### Survey of ionisation energy, minimum direct gap and electron affinity across films that contain aluminium

This table gives the ionisation energy, minimum direct gap and electron affinity of 10 films that contain aluminium. The values are results of calculations with SCAN in GPAW. A prior relaxation with PBE provided the crystal structures.

```
crystal           crystal structure    film  ionisation energy (eV)  minimum direct gap (eV)  electron affinity (eV)
AlGa2As2P(11-20)               P3m1   8.0 Å                     5.5                     1.76                    4.06
AlGa4P5(010)                   Imm2   9.7 Å                     5.7                     1.79                    4.47
Al3GaAs3P(010)                   Cm   4.0 Å                     5.9                     2.38                    3.69
Al2GaAs2P(010)                 Imm2  18.0 Å                     5.5                     1.91                    4.20
AlInS3(10-10)                   R-3   7.3 Å                     6.7                     1.82                    4.87
AlN(0001)                  P6_3/mmc  10.5 Å                     5.6                     3.98                    1.74
AlGa2As3(11-20)                P3m1   6.1 Å                     5.4                     0.84                    4.84
Al6As5P(10-10)                 P31m  18.1 Å                     5.6                     1.96                    3.79
GaAlP2(11-20)                  P3m1   7.8 Å                     6.0                     2.22                    3.90
Ga3AlAs4(010)                    Cm   8.1 Å                     5.5                     1.80                    3.85
```

Of all entries, AlN(0001) has the largest minimum direct gap (3.98 eV). At the other end stands AlGa2As3(11-20), with 0.84 eV. An inverse trend is visible. Crystals with a larger minimum direct gap mostly show a smaller electron affinity. AlInS3(10-10) is an exception. Its minimum direct gap is larger than that of AlGa2As2P(11-20) (1.82 eV against 1.76 eV). Yet its electron affinity, 4.87 eV, is larger than that of AlGa2As2P(11-20), 4.06 eV. The 7 crystals that contain gallium have a mean minimum direct gap of 1.81 eV. For the others, the mean is 2.59 eV.